For each of 12 films with (001) faces, the table gives the ionisation energy, surface energy and band gap, computed with PBEsol using the Quantum ESPRESSO code.

```
crystal       crystal structure    film  ionisation energy (eV)  surface energy (J/m²)  band gap (eV)
TiO2(001)                rutile   7.4 Å                    5.70                    1.8          1.566
Al2SiO5(001)               Cmcm  13.6 Å                    7.84                    1.5          4.926
HfTiO4(001)                C2/m  21.6 Å                    6.22                    1.5          2.678
ScTaO4(001)                P2/c   7.7 Å                    6.54                    1.5          3.030
BaSiN2(001)                Cmce   7.6 Å                    3.19                    1.5          1.806
NbGaO4(001)                C2/m  12.6 Å                    6.99                    0.7          3.425
Ga2AsP(001)                C2/m   6.7 Å                    5.01                    0.7          0.567
TeO2(001)              P4_32_12   9.3 Å                    5.28                    0.7          2.434
Ba2PbO4(001)             I4/mmm  13.3 Å                    4.08                    0.6          1.585
NaZnF3(001)                Pnma   5.4 Å                    7.17                    0.5          3.930
PbSe(001)             rock salt  15.4 Å                    4.44                    0.3          0.583
NaBr(001)             rock salt  11.8 Å                    6.39                    0.1          4.202
```

Of all the crystals here, Al2SiO5(001) has the largest band gap, at 4.926 eV, and Ga2AsP(001) the smallest band gap, at 0.567 eV. As a loose trend, the band gap is larger in those crystals whose ionisation energy is higher. The trend is not without exceptions. The ionisation energy of Ga2AsP(001) is higher than that of BaSiN2(001), 5.01 eV compared with 3.19 eV, but the band gap of Ga2AsP(001) is smaller: 0.567 eV against 1.806 eV.